For 12 crystals of three elements, volume per atom and density were computed at the rev-vdW-DF2 level with CP2K, as listed below. Mean atomic mass comes from the formula, not from the calculations.

```
crystal  structure  mean atomic mass (u)  volume per atom (Å³)  density (g/cm³)
LiBS2         P3m1                  20.5                 15.08            2.254
Al3BN4       P-43m                  18.5                  9.35            3.282
In2AsP      Pmn2_1                  83.9                 28.03            4.968
AlAgTe2      I-42d                  97.5                 31.28            5.177
Zn2SeS        R-3m                  60.4                 17.88            5.613
Ta2SnS6       C2/m                  74.8                 20.46            6.069
NbMoSe4      P-6m2                  84.1                 21.56            6.479
ZrHfO4        C2/m                  55.6                 13.88            6.652
Cd2TeSe     P4/mmm                 107.8                 26.13            6.853
ZrHfO4        C2/c                  55.6                 11.11            8.316
Nb6InPb       Pm-3                 109.9                 19.25            9.485
Hf3TaN4     P4/mmm                  96.6                 11.25           14.255
```

- The volume per atom ranges from 9.35 Å³ for Al3BN4 to 31.28 Å³ for AlAgTe2.
- A larger volume per atom tends to go with a higher mean atomic mass in this set.
- In2AsP and Nb6InPb go against this: In2AsP has the larger volume per atom (28.03 Å³ against 19.25 Å³), yet its mean atomic mass is lower, 83.9 u against 109.9 u.
- The same holds for Zn2SeS and Hf3TaN4. With 17.88 Å³, Zn2SeS has a larger volume per atom than Hf3TaN4 at 11.25 Å³, but its mean atomic mass of 60.4 u is lower than the value of 96.6 u found for Hf3TaN4.